## Surface energy and mean nearest-neighbour distance of films that contain aluminium

Here we give calculated surface energy and mean nearest-neighbour distance for 10 films that contain aluminium. All values come from MEAM runs in LAMMPS.

| crystal | crystal structure | film | surface energy (J/m²) | mean nearest-neighbour distance (Å) |
|---|---|---|---|---|
| TiAl2(010) | Cmmm | 6.1 Å | 1.934 | 2.85 |
| AlN(110) | zinc blende | 6.2 Å | 1.796 | 1.87 |
| AlFe(110) | CsCl type | 8.2 Å | 1.669 | 2.48 |
| AlPd(110) | P2_13 | 6.9 Å | 1.540 | 2.45 |
| TiAl3(100) | I4/mmm | 9.6 Å | 1.505 | 2.83 |
| Al2CoNi(110) | P4/mmm | 4.1 Å | 1.343 | 2.40 |
| Al3Co(111) | Cu3Au type | 10.9 Å | 1.150 | 2.61 |
| Al6Co(010) | Immm | 9.4 Å | 1.038 | 2.64 |
| AlCoNi(110) | half-Heusler | 3.9 Å | 1.029 | 2.40 |
| MgAl(001) | Fd-3m | 8.5 Å | 0.712 | 2.90 |

The largest mean nearest-neighbour distance in the table belongs to MgAl(001) (2.90 Å), the smallest to AlN(110) (1.87 Å). Within this set, surface energy and mean nearest-neighbour distance appear unrelated.